For this report I calculated the density and volume per atom of 19 crystals of space group P4/mmm that contain indium, using LDA in SIESTA 5.4.2, and the results are gathered in the table below. The mean atomic mass is fixed by the formula, so it is not one of the calculated results.

| crystal | mean atomic mass (u) | density (g/cm³) | volume per atom (Å³) |
|---|---|---|---|
| Sc3InN4 | 38.2 | 5.61 | 11.310 |
| HfInN2 | 80.3 | 11.07 | 12.052 |
| ZrInN2 | 58.5 | 7.89 | 12.323 |
| InP2BrO4 | 40.1 | 5.34 | 12.469 |
| LiInO | 45.9 | 5.95 | 12.810 |
| YInN2 | 57.9 | 7.18 | 13.399 |
| InCu2Au | 109.7 | 12.51 | 14.562 |
| InH2F | 34.0 | 3.77 | 14.951 |
| Mn2InAu | 105.4 | 11.30 | 15.486 |
| NaInO | 51.3 | 5.38 | 15.823 |
| InAg6Si | 98.8 | 9.89 | 16.581 |
| InAg6Au | 119.9 | 11.82 | 16.840 |
| InAg6Sn | 110.1 | 10.45 | 17.497 |
| InHgO | 110.5 | 10.29 | 17.832 |
| InAg6Pb | 121.2 | 11.12 | 18.092 |
| AlIn | 70.9 | 5.70 | 20.648 |
| In2AsP | 83.9 | 6.51 | 21.409 |
| InAu2N | 130.7 | 10.03 | 21.647 |
| InTlP2 | 95.3 | 7.11 | 22.249 |

The density ranges from 3.77 g/cm³ for InH2F up to 12.51 g/cm³ for InCu2Au. There is a general tendency for the mean atomic mass to be higher where the density is higher. InCu2Au goes against this. Its density is higher than that of InAu2N (12.51 g/cm³ against 10.03 g/cm³), yet its mean atomic mass is lower (109.7 u against 130.7 u). Although the atoms of InAu2N are heavier, it is the less dense of the two because they take up more room, with a volume per atom of 21.647 Å³ compared with 14.562 Å³ for InCu2Au. Density is the mean atomic mass divided by the volume per atom, so this fully accounts for the difference. With nearly equal density, 11.07 g/cm³ for HfInN2 and 11.12 g/cm³ for InAg6Pb, the two crystals still have a clearly different mean atomic mass, 80.3 u and 121.2 u.